**Crystals of space group P4/mmm: Fermi velocity and density of states near the Fermi level**

Using FLEUR MaX-R8.1 with WC, the Fermi velocity and density of states near the Fermi level of 11 crystals of space group P4/mmm were calculated, and they are listed in the following table. The crystal structures had been relaxed with PBEsol before these calculations. The column for mean atomic mass follows from the formula of each crystal and does not depend on the calculations.

```
crystal  mean Fermi velocity (×10⁵ m/s)  DOS within 0.2 eV of the Fermi level (states/eV per atom)  mean atomic mass (u)
Al2NiCu                             9.3                                                        0.2                    44
AlNi                                7.4                                                        0.4                    43
Al2CuIr                             7.2                                                        0.3                    77
IrRu                                7.1                                                        0.9                   147
Al2RhRu                             5.9                                                        0.4                    64
MnPd                                5.7                                                        0.4                    81
HfNiSi2                             5.0                                                        0.5                    73
CsK                                 4.9                                                        0.9                    86
NbVN2                               4.9                                                        0.7                    43
NbV3                                3.5                                                        1.8                    61
Nb2CuRu                             3.3                                                        0.8                    88
```

Among these crystals, the Fermi velocity is highest for Al2NiCu (9.3 ×10⁵ m/s) and lowest for Nb2CuRu (3.3 ×10⁵ m/s). The Fermi velocity and the density of states near the Fermi level tend to move in opposite directions: a higher Fermi velocity usually goes with a lower density of states near the Fermi level.

Compared with HfNiSi2, IrRu has a higher Fermi velocity (7.1 ×10⁵ m/s against 5.0 ×10⁵ m/s) but a higher density of states near the Fermi level (0.9 states/eV per atom against 0.5 states/eV per atom), which runs against the trend. On average, the Fermi velocity is 3.9 ×10⁵ m/s for the 3 crystals that contain niobium and 6.6 ×10⁵ m/s for the rest.